Values of work function and density of states near the Fermi level were calculated for 8 films that contain hafnium using MS2 in GPAW 26.7.0 and are tabulated here. All structures had previously been relaxed with PBE.

\begin{tabular}{lrrrr}
\hline
crystal & crystal structure & film & work function (eV) & DOS within 0.2 eV of the Fermi level (states/eV per atom) \\
\hline
HfVAs(001) & – & 7 Å, As at the surface & 2.9 & 0.587 \\
HfVGe(001) & – & 7 Å, Ge at the surface & 3.3 & 0.737 \\
HfVGa(001) & – & 7 Å, Ga at the surface & 3.6 & 0.557 \\
HfVPb(001) & – & 7 Å, Pb at the surface & 3.7 & 1.199 \\
Hf2TiCN2(10-10) & P-3m1 & 8.3 Å & 3.7 & 0.420 \\
HfTiSi2(100) & – & 7 Å, Ti at the surface & 3.8 & 0.535 \\
HfN(10-10) & NiAs type & 8.2 Å & 3.8 & 0.343 \\
ZrHfC2(001) & – & 9 Å, Hf at the surface & 4.1 & 0.139 \\
\hline
\end{tabular}

The largest and smallest values of density of states near the Fermi level are found for HfVPb(001) (1.199 states/eV per atom) and ZrHfC2(001) (0.139 states/eV per atom) respectively. There is an inverse tendency: where the density of states near the Fermi level is higher, the work function is usually smaller. The tendency does not hold for HfVPb(001) and HfVAs(001). Although HfVPb(001) has a higher density of states near the Fermi level (1.199 states/eV per atom against 0.587 states/eV per atom), its work function is larger (3.7 eV against 2.9 eV). Splitting the table, the 4 crystals that contain vanadium give a mean density of states near the Fermi level of 0.770 states/eV per atom and the others a mean of 0.359 states/eV per atom.